# Density of states near the Fermi level, formation energy and lattice parameter a across a set of crystals of space group P3m1 that contain carbon

Each row of the table belongs to one of 6 crystals of space group P3m1 that contain carbon and gives density of states near the Fermi level, formation energy and lattice parameter a, calculated with r2SCAN+D3(BJ)-ATM in the unnamed plane-wave code.

| crystal | DOS within 0.2 eV of the Fermi level (states/eV per atom) | formation energy (eV/atom) | a (Å) |
|---|---|---|---|
| HfWCN | 0.37 | −0.72 | 2.981 |
| HfMoCN | 0.36 | −0.72 | 2.985 |
| HfTiCN | 0.47 | −0.93 | 3.058 |
| WSiC2 | 0.34 | 0.16 | 3.098 |
| TaSiC2 | 0.25 | −0.11 | 3.217 |
| Si2GeSnC2 | 0.10 | 0.35 | 3.495 |

At the top of the range, Si2GeSnC2 reaches a lattice parameter a of 3.495 Å. At the bottom stands HfWCN with 2.981 Å. On the whole, the crystals with a higher density of states near the Fermi level are those with a smaller lattice parameter a, with some exceptions. Against the trend, the lattice parameter a of HfTiCN (3.058 Å) is larger than that of HfWCN (2.981 Å), even though the density of states near the Fermi level of HfTiCN is higher, 0.47 states/eV per atom against 0.37 states/eV per atom. A mean lattice parameter a of 3.270 Å belongs to the 3 crystals that contain silicon. For the remaining crystals it is 3.008 Å.